## Calculated mean nearest-neighbour distance and longitudinal speed of sound for crystals of space group Amm2

For 15 crystals of space group Amm2, the mean nearest-neighbour distance and longitudinal speed of sound were calculated with PET-OMAD-S, using UPET. The results are collected in the table that follows.

```
crystal     mean nearest-neighbour distance (Å)  longitudinal speed of sound (km/s)
KBC7                                     1.6065                               9.916
RbBC7                                    1.6201                               8.725
Sc3ZrB2C4                                1.7786                               7.680
NbWO5                                    1.9130                               6.861
Nb3B2C                                   1.9631                               7.324
TaW3N4                                   2.1780                               5.823
TaW2CN2                                  2.1781                               6.194
HfTi3Si8                                 2.4970                               7.048
HfTa3Si8                                 2.5193                               5.366
Ti2Pd3WGe3                               2.5227                               5.069
TiNbCu4                                  2.5689                               5.008
Zn3Ag5                                   2.7678                               3.884
CaHfPt2                                  2.7754                               3.523
La2InSi                                  2.9571                               3.820
Ca2AlSb                                  2.9855                               4.528
```

The spread in mean nearest-neighbour distance is bounded by KBC7, at 1.6065 Å, and Ca2AlSb, at 2.9855 Å. The table points to an inverse tendency: the longitudinal speed of sound mostly declines as the mean nearest-neighbour distance grows. One departure from the rule concerns HfTi3Si8 and TaW3N4. Although HfTi3Si8 has the larger mean nearest-neighbour distance (2.4970 Å, compared with 2.1780 Å), its longitudinal speed of sound of 7.048 km/s is higher than the 5.823 km/s of TaW3N4.